Results for crystals that contain niobium: mean nearest-neighbour distance and formation energy

You'll find 10 crystals that contain niobium listed below together with their mean nearest-neighbour distance and formation energy, each calculated with r2SCAN+SOC using the unnamed plane-wave code.

\begin{tabular}{lrr}
\hline
crystal & mean nearest-neighbour distance (Å) & formation energy (eV/atom) \\
\hline
Ti3NbN4 (Pmmm) & 2.12 & -1.744 \\
HfTa2NbN4 (Pmm2) & 2.22 & -1.355 \\
Nb2CN (Pmmn) & 2.19 & -0.932 \\
YNbC2 (R-3m) & 2.32 & -0.625 \\
Nb2V2Si4As3P (I4mm) & 2.55 & -0.550 \\
TiNb2Si6 (C222) & 2.56 & -0.542 \\
TiNbSi2Ge2 (F222) & 2.58 & -0.430 \\
Nb4Al3 (P6/mmm) & 2.63 & -0.340 \\
NbZn2 (cubic Laves) & 2.64 & -0.229 \\
TaNb (R-3m) & 2.83 & 0.101 \\
\hline
\end{tabular}

There is a general tendency for the mean nearest-neighbour distance to be larger where the formation energy is higher. Take Nb2CN and HfTa2NbN4, which do not fit: the formation energy of Nb2CN is higher (-0.932 eV/atom, against -1.355 eV/atom for HfTa2NbN4), whilst its mean nearest-neighbour distance is smaller (2.19 Å, against 2.22 Å). The formation energy ranges from -1.744 eV/atom for Ti3NbN4 up to 0.101 eV/atom for TaNb.